The table below lists net spin moment per atom and mean nearest-neighbour distance for 17 crystals of four elements. All values are calculated, using PBE in Quantum ESPRESSO.

```
crystal     structure  net moment per atom (μB)  mean nearest-neighbour distance (Å)
ZrMnOsMo        I-4m2                     0.000                               2.7313
Sc2TiBiO6          R3                     0.099                               2.0557
MnFeC2O6          R-3                     0.100                               1.4745
Sr2RhS2O2        Imm2                     0.117                               2.2910
Cd2CuSnO4        Pmm2                     0.119                               2.0915
Li2VCoP2        P-4m2                     0.151                               2.4200
Sr2RuSnO6        I4/m                     0.200                               2.1302
KIn2MoF6        Fm-3m                     0.300                               2.3464
BaRu2PbO6       I-42m                     0.381                               2.1502
LaFeBi2O6          R3                     0.500                               2.1669
Mn2In8CuAu       P422                     0.532                               2.8129
CrFeNi2P2       P-62m                     0.569                               2.2559
YCr2BiO6           R3                     0.600                               2.0849
Na2MgMn3O8       R-3m                     0.643                               1.9751
CaCoSO           Cmcm                     0.695                               2.1668
Mn2Co2SbAs      P-4m2                     1.000                               2.4408
MnCoNiPd         Pmmm                     1.536                               2.6162
```

Mean nearest-neighbour distance and net spin moment per atom don't seem related here. Neither one tells you much about the other. The mean nearest-neighbour distance is almost equal for Li2VCoP2 (2.4200 Å) and Mn2Co2SbAs (2.4408 Å). The net spin moment per atom is not. It is 0.151 μB for Li2VCoP2 and 1.000 μB for Mn2Co2SbAs.